For 9 crystals that contain hydrogen, the table gives the formation energy, volume per atom, effective electron mass and band gap as PBE+D3(BJ) calculations in GPAW yield them. The band gaps from PBE+D3(BJ) usually fall below the measured ones. Calculations like these do not establish that every crystal here can be made. Several exist only on paper.

| crystal | structure | formation energy (eV/atom) | volume per atom (Å³) | electron mass (mₑ) | band gap (eV) |
|---|---|---|---|---|---|
| K2CdH2Br2 | P4/mmm | −0.884 | 24.7 | 0.45 | 0.400 |
| Na2CaH2Cl2 | P4/mmm | −1.176 | 22.3 | 0.62 | 2.651 |
| K2CaH2Br2 | P4/mmm | −1.259 | 27.8 | 0.83 | 3.530 |
| Rb2CaH2Cl2 | P4/mmm | −1.355 | 27.5 | 0.89 | 3.689 |
| Cs2CaH2Cl2 | P4/mmm | −1.364 | 30.3 | 1.10 | 3.744 |
| ZrSb2H2O6 | P-3m1 | −1.389 | 15.2 | 0.64 | 3.124 |
| MgCdH4O4 | C2/m | −1.408 | 9.0 | 0.38 | 2.470 |
| LiHO | Pmc2_1 | −1.598 | 7.7 | 0.55 | 4.656 |
| BaSrH3NO6 | P-6 | −1.626 | 12.3 | 3.04 | 2.901 |

As a rule, the crystals with the larger volume per atom also show the higher formation energy. Cs2CaH2Cl2 and K2CdH2Br2 run against this trend: Cs2CaH2Cl2 has the larger volume per atom (30.3 Å³ against 24.7 Å³), yet its formation energy is lower, −1.364 eV/atom against −0.884 eV/atom.